## Phosphorus-doped crystals: change in volume per atom and distance to the site's neighbours

Below are 13 phosphorus-doped crystals with their change in volume per atom and distance to the site's neighbours. We computed them with PET-OMAD-S, using UPET.

```
crystal      crystal structure                     defect  change in volume (%)  mean distance to neighbours (Å)
Al2In2SbAs3               Pmm2  P-doped, cell of 32 atoms                  -0.7                             2.49
SnGeSiC                    R3m  P-doped, cell of 28 atoms                   3.7                             2.24
HfCdAu2Sn2                 R3m  P-doped, cell of 24 atoms                   0.4                             3.08
Mg2Zn3Te5                  R3m  P-doped, cell of 40 atoms                  -1.6                             2.44
MoN                    WC type  P-doped, cell of 36 atoms                   2.7                             2.31
TaAgS3                    Cmcm  P-doped, cell of 30 atoms                  -0.1                             2.45
Sn4Pb2Se3S3                 Pm  P-doped, cell of 24 atoms                  -1.9                             2.84
Nb2W3C2N3                 P3m1  P-doped, cell of 40 atoms                   2.1                             2.33
Si2Ge2SnC                 P3m1  P-doped, cell of 24 atoms                   4.3                             2.25
SiSn5                    P-3m1  P-doped, cell of 36 atoms                  -1.5                             2.49
NbSiC2                   P-4m2  P-doped, cell of 32 atoms                   2.9                             2.32
CdHgS2                    P3m1  P-doped, cell of 36 atoms                   0.0                             2.44
Si4Ge3                    Imm2  P-doped, cell of 28 atoms                  -0.5                             2.34
```

- Where the distance to the site's neighbours is larger, the change in volume per atom is usually smaller.
- Compare P-doped HfCdAu2Sn2 and P-doped Mg2Zn3Te5. P-doped HfCdAu2Sn2 has a larger distance to the site's neighbours (3.08 Å, against 2.44 Å for P-doped Mg2Zn3Te5), but a larger change in volume per atom (0.4 %, against -1.6 %).
- In change in volume per atom, P-doped Sn4Pb2Se3S3 sits at the bottom with -1.9 %. P-doped Si2Ge2SnC sits at the top with 4.3 %.
- Compare P-doped NbSiC2 and P-doped Si4Ge3. Their distance to the site's neighbours is almost the same, 2.32 Å and 2.34 Å, but the change in volume per atom differs: 2.9 % against -0.5 %.